Lattice parameter a, maximum zone-centre phonon frequency without LO shift and Fermi velocity: results for crystals of the CsCl type that contain indium

Here are the calculated lattice parameter a, maximum zone-centre phonon frequency without LO shift and Fermi velocity of 9 crystals of the CsCl type that contain indium. Method: PBEsol, run in VASP.

```
crystal   a (Å)  max. phonon at Γ, no LO shift (cm⁻¹)  mean Fermi velocity (×10⁵ m/s)
BaIn     4.1947                                    94                             4.9
LaIn     3.8948                                   104                             3.3
GaIn     3.5279                                   106                            14.3
InPt     3.2677                                   129                             9.8
YIn      3.7051                                   134                             4.2
HfIn     3.4802                                   149                             3.8
ZrIn     3.5048                                   173                             3.2
InRu     3.1884                                   203                             3.8
TiIn     3.3365                                   218                             2.4
```

The lattice parameter a is largest for BaIn, with 4.1947 Å, and smallest for InRu, with 3.1884 Å. Crystals with a higher maximum zone-centre phonon frequency without LO shift mostly have a smaller lattice parameter a. ZrIn and InPt break the trend. With 173 cm⁻¹, the maximum zone-centre phonon frequency without LO shift of ZrIn is higher than the 129 cm⁻¹ of InPt. The lattice parameter a of ZrIn is larger, though: 3.5048 Å against 3.2677 Å.